### Table of defect formation energy, maximum shift of a host atom, outward shift of the neighbours and density of states near the Fermi level for oxygen vacancies in crystals that contain oxygen

The table lists the defect formation energy, maximum shift of a host atom, outward shift of the neighbours and density of states near the Fermi level of 6 oxygen vacancies in crystals that contain oxygen, all calculated with PBEsol in Quantum ESPRESSO 7.5.

```
crystal    crystal structure                                               defect  defect formation energy (eV)  max. shift of a host atom (Å)  mean outward shift of neighbours (Å)  DOS within 0.4 eV of the Fermi level (states/eV per atom)
InAuO2                  R-3m                          O vacancy, cell of 27 atoms                         2.520                           0.85                                 -0.27                                                       0.02
BaSrNb2O6             P4/mmm            O vacancy (site 3 of 3), cell of 29 atoms                         6.341                           0.05                                  0.01                                                       0.27
Sr2TiNbO6             P4/mmm           O vacancy (next to 2 Nb), cell of 29 atoms                         6.306                           0.15                                 -0.09                                                       0.27
IrRu3O8                 C2/m            O vacancy (site 3 of 3), cell of 23 atoms                         3.880                           0.16                                 -0.08                                                       0.60
PtRhO4                  Cmmm  O vacancy (next to 2 Pt and 1 Rh), cell of 23 atoms                         2.653                           0.08                                 -0.05                                                       0.63
SrCaRu2O6               Amm2            O vacancy (site 4 of 4), cell of 29 atoms                         3.641                           0.15                                 -0.04                                                       0.65
```

The O vacancy in BaSrNb2O6 shows the largest outward shift of the neighbours in the table (0.01 Å), the O vacancy in InAuO2 the smallest (-0.27 Å). On the whole, the maximum shift of a host atom is smaller where the outward shift of the neighbours is larger.

The tendency fails for the O vacancy in IrRu3O8 relative to the O vacancy in Sr2TiNbO6: the outward shift of the neighbours is larger for the O vacancy in IrRu3O8 (-0.08 Å, as against -0.09 Å), whereas the maximum shift of a host atom is larger (0.16 Å, as against 0.15 Å). Dividing the table by whether the crystals contain strontium gives a mean outward shift of the neighbours of -0.04 Å for the 3 that do and -0.13 Å for those that do not.

All defects are taken as neutral, with energies given for exchange of atoms with the pure elements.